## Properties of crystals of the CsCl type: bulk modulus and lattice parameter a

This table collects calculated bulk modulus and lattice parameter a for 14 crystals of the CsCl type. All values come from PET-OMat-S calculations carried out in UPET 0.3.1.

```
crystal  bulk modulus (GPa)  a (Å)
BeNi                  184.8   2.60
VFe                   207.0   2.88
RuSi                  248.5   2.94
BeAu                  137.7   2.96
CuRh                  173.2   2.97
AlIr                  228.7   3.01
MnRh                  145.1   3.03
InCo                  121.2   3.12
InPt                  131.9   3.32
ZrPt                  159.4   3.36
ZrTa                  116.2   3.44
YCu                    69.7   3.47
PtBi                  107.9   3.52
GdZn                   51.8   3.61
```

- The bulk modulus ranges from 51.8 GPa for GdZn to 248.5 GPa for RuSi.
- There is a general tendency for the bulk modulus to be lower in crystals with a larger lattice parameter a.
- The tendency does not hold for RuSi and BeNi. With a lattice parameter a of 2.94 Å, RuSi exceeds BeNi (2.60 Å), while its bulk modulus of 248.5 GPa is higher than the 184.8 GPa of BeNi.
- Another exception concerns AlIr and BeAu. Of the two, AlIr has the larger lattice parameter a, 3.01 Å as opposed to 2.96 Å, whereas its bulk modulus is higher: 228.7 GPa for AlIr and 137.7 GPa for BeAu.
- AlIr and MnRh have almost the same lattice parameter a (3.01 Å and 3.03 Å), but their bulk moduli differ clearly: 228.7 GPa against 145.1 GPa.